### Change in volume per atom and distance to the site's neighbours of point defects in crystals that contain silicon

Calculations with MACE-MPA-0, performed in MACE, provide the change in volume per atom and distance to the site's neighbours of the 18 point defects in crystals that contain silicon tabulated below.

| crystal | crystal structure | defect | change in volume (%) | mean distance to neighbours (Å) |
|---|---|---|---|---|
| BaSi2 | CdI2 type | 11.1% Sc | −3.6 | 3.0410 |
| W3Si5Ge | Imm2 | Ga-doped, cell of 27 atoms | 0.6 | 2.6585 |
| TiSi | Pnma | 6.25% Ta | 0.3 | 2.6421 |
| SiGe3 | P-3m1 | In-doped, cell of 32 atoms | 1.8 | 2.5976 |
| GaNi6Si | P4/mmm | Cu-doped, cell of 32 atoms | 0.2 | 2.5475 |
| CoNi3Si8 | Pm-3m | Pt-doped, cell of 24 atoms | 2.7 | 2.4821 |
| Si2N2O | Cmc2_1 | 8.33% Sb | 1.9 | 2.4075 |
| KLaSiS4 | P2_1/m | 12.5% Cl | −0.4 | 2.3870 |
| Si5C | P-6m2 | Ga-doped, cell of 36 atoms | 0.0 | 2.3456 |
| SiN2 | Pa-3 | Sb-doped, cell of 24 atoms | 5.8 | 2.0741 |
| Si11Ge | P3m1 | N-doped, cell of 48 atoms | −2.7 | 2.0454 |
| Si3SnC4 | P3m1 | Ga-doped, −1.5% biaxial strain in the (0001) plane, cell of 32 atoms | −1.2 | 2.0295 |
| Mg2SiO4 | Imma | Al-doped, cell of 28 atoms | −1.4 | 1.9848 |
| SiGe5N8 | I-4 | 12.5% O | 2.4 | 1.9554 |
| Si4GeSnN8 | P1 | Al-doped, cell of 28 atoms | 0.8 | 1.9415 |
| Mo3Si5C8 | P3m1 | 12.5% N | −1.9 | 1.9316 |
| SiC | P6_3mc | Cr-doped, cell of 48 atoms | 0.2 | 1.9206 |
| YNbSi2O8 | I-4m2 | 12.5% Ga | 1.5 | 1.8315 |

The largest distance to the site's neighbours in the table belongs to BaSi2 with 11.1% Sc (3.0410 Å), whereas the smallest distance to the site's neighbours is found for YNbSi2O8 with 12.5% Ga (1.8315 Å). Comparing the columns for change in volume per atom and distance to the site's neighbours reveals no consistent trend.